### Crystals that contain barium: band gaps

We calculated the band gaps for 13 crystals that contain barium, using HSE06 in VASP, and collected the results in the table that follows. The crystal structures were relaxed beforehand with PBE, and these calculations start from those structures. The mean atomic mass column is different from the others, since it comes straight from the formula rather than from any calculation.

| crystal | structure | mean atomic mass (u) | band gap (eV) |
|---|---|---|---|
| BaAgBi | P6_3/mmc | 151 | 0.0 |
| Ba6Bi2PN | P-6m2 | 129 | 0.8 |
| BaSrHfTiO6 | F-43m | 55 | 3.8 |
| Ba2PbP2 | P-4m2 | 109 | 0.2 |
| Ba2PbO4 | I4/mmm | 78 | 2.3 |
| Ba2ScTaS6 | R-3 | 69 | 1.5 |
| Ba2Sn3PbO9 | P4/mmm | 65 | 2.2 |
| Ba2TiPbO6 | Amm2 | 63 | 1.6 |
| BaTiTe2H2 | Pmm2 | 74 | 0.7 |
| BaSrZrTiO6 | F-43m | 46 | 3.8 |
| Ba4SrO5 | I4/mmm | 72 | 3.5 |
| BaSrHf2O6 | Fm-3m | 68 | 5.2 |
| Ba2Sr2TeSe3 | P4mm | 102 | 2.7 |

If you sort by mean atomic mass, the band gaps tend to drop as you go, so a higher mean atomic mass mostly goes with a smaller band gap. The tendency does not hold for every pair. Ba4SrO5 has the higher mean atomic mass (72 u against 63 u for Ba2TiPbO6), yet its band gap of 3.5 eV is larger than that of Ba2TiPbO6, at 1.6 eV. We see the same kind of exception again with Ba2Sr2TeSe3 and Ba2ScTaS6. Here Ba2Sr2TeSe3 has the higher mean atomic mass, 102 u against 69 u for Ba2ScTaS6, so you might expect its band gap to follow, but the band gap of Ba2Sr2TeSe3 is larger, at 2.7 eV compared with 1.5 eV. The mean atomic mass of Ba2ScTaS6 is 69 u and that of BaSrHf2O6 is 68 u, about the same. Their band gaps, though, come out quite different: 1.5 eV and 5.2 eV.